Using UPET at the PET-MAD-S 1.6 level, we calculated the longitudinal speed of sound, transverse speed of sound and volume per atom of 19 crystals of space group Pm. The values are listed below.

| crystal | longitudinal speed of sound (km/s) | transverse speed of sound (km/s) | volume per atom (Å³) |
|---|---|---|---|
| SiC3N4 | 12.75 | 7.9 | 7.42 |
| Si5C7 | 11.95 | 7.6 | 9.33 |
| AlGaPN | 7.22 | 4.1 | 15.21 |
| Ge2SnN4 | 6.04 | 3.2 | 13.66 |
| Zr3Ta5Si8 | 5.90 | 3.4 | 15.86 |
| AlGa5As3PN2 | 5.63 | 3.2 | 18.14 |
| Ti2Ta2Si3Ge | 5.52 | 3.0 | 15.72 |
| ZrTiTa2Si3Ge | 5.50 | 3.0 | 16.53 |
| Ti2PdPtSi4 | 5.25 | 2.4 | 14.88 |
| ZrTiPt2Si4 | 5.10 | 2.6 | 15.11 |
| Al5Ga2InSb2As6 | 4.89 | 2.8 | 25.06 |
| Al5Ga3Sb4As4 | 4.76 | 2.7 | 26.04 |
| NbW2Mo | 4.74 | 2.6 | 16.37 |
| AlIn4SbAsP3 | 4.51 | 2.4 | 26.84 |
| Zn8Te3Se2S3 | 4.37 | 2.4 | 23.55 |
| ZnCd3TeSeS2 | 3.78 | 1.8 | 26.90 |
| ZnHg3Se2S2 | 3.25 | 1.5 | 26.07 |
| CuAg3Sb4S8 | 3.21 | 1.6 | 23.16 |
| In5AgAu4 | 2.56 | 1.0 | 22.07 |

The highest longitudinal speed of sound here is that of SiC3N4, 12.75 km/s, and the lowest is found for In5AgAu4, 2.56 km/s. On the whole, the longitudinal speed of sound is higher where the transverse speed of sound is higher. The trend does not hold everywhere. Compare Al5Ga3Sb4As4 and Ti2PdPtSi4, with a transverse speed of sound of 2.7 km/s and 2.4 km/s respectively. Although Al5Ga3Sb4As4 has the higher transverse speed of sound, its longitudinal speed of sound of 4.76 km/s is lower than the 5.25 km/s found for Ti2PdPtSi4. The mean longitudinal speed of sound is 7.91 km/s among the 4 crystals that contain nitrogen and 5.02 km/s among the remainder.